Table of density, minimum direct gap, volume per atom and formation energy for crystals of two elements

Each row gives density, minimum direct gap, volume per atom and formation energy for one of 12 crystals of two elements. The numbers were calculated with PBE, using GPAW.

| crystal | structure | density (g/cm³) | minimum direct gap (eV) | volume per atom (Å³) | formation energy (eV/atom) |
|---|---|---|---|---|---|
| SiO2 | P4_32_12 | 2.18 | 5.4 | 15.3 | -2.6955 |
| Li2S | antifluorite | 1.63 | 4.2 | 15.6 | -1.3535 |
| MgO2 | Pa-3 | 3.19 | 3.9 | 9.8 | -1.6784 |
| MgS | zinc blende | 2.03 | 3.4 | 23.1 | -1.4362 |
| GeO2 | P3_121 | 4.02 | 3.2 | 14.4 | -1.5668 |
| GeC | wurtzite | 5.72 | 2.7 | 12.3 | 0.3814 |
| CdS | rock salt | 5.80 | 1.6 | 20.7 | -0.5208 |
| CdS | wurtzite | 4.63 | 1.1 | 25.9 | -0.6616 |
| SiGe2 | I-4m2 | 4.23 | 0.5 | 22.7 | 0.0261 |
| Si2Ge | C2/c | 3.31 | 0.5 | 21.5 | 0.0279 |
| Si5Sn | P31m | 3.16 | 0.4 | 22.7 | 0.0960 |
| Si7Ge | Cmm2 | 2.53 | 0.4 | 22.1 | 0.1083 |

Crystals with a higher formation energy mostly have a smaller minimum direct gap. Compare GeC (formation energy 0.3814 eV/atom, minimum direct gap 2.7 eV) with SiGe2 (formation energy 0.0261 eV/atom, minimum direct gap 0.5 eV). Here the crystal with the higher formation energy has the larger minimum direct gap.

Another exception is Li2S compared with GeO2. The higher formation energy belongs to Li2S, with -1.3535 eV/atom versus -1.5668 eV/atom for GeO2. The minimum direct gap of Li2S is still larger, at 4.2 eV versus 3.2 eV for GeO2. The mean formation energy is -1.9802 eV/atom for the 3 crystals that contain oxygen. It is -0.3703 eV/atom for all other entries. GeC has the highest formation energy here (0.3814 eV/atom). SiO2 has the lowest (-2.6955 eV/atom).